**Band gaps of crystals that contain beryllium**

The band gaps in the following table were computed in FLEUR MaX-R8.1 with LDA (VWN), for 8 crystals that contain beryllium. These values were computed on structures that had already been relaxed with r2SCAN+D3(BJ). The mean atomic mass column does not come from the calculations but from the chemical formula.

```
crystal,structure,band gap (eV),mean atomic mass (u)
BeCl2,Ibam,6.116,26.64
BeCl2,CdI2 type,5.625,26.64
BeBr2,Ibam,4.943,56.27
BeI2,Ibam,3.764,87.60
BeS,P-3m1,3.333,20.54
BeSe,P-3m1,2.804,43.99
BeTe,P-3m1,1.875,68.31
BeCl2,fluorite,1.848,26.64
```

- In this table, the band gap and the mean atomic mass are not related in any clear way.
- BeCl2 (Ibam) has the largest band gap in the table, 6.116 eV, and BeCl2 (fluorite) the smallest, 1.848 eV.
- In the series BeS 3.333 eV, BeSe 2.804 eV, BeTe 1.875 eV, only one element changes, moving down a group of the periodic table, and the band gap falls at every step.

As a rule, LDA (VWN) underestimates band gaps compared with measurements.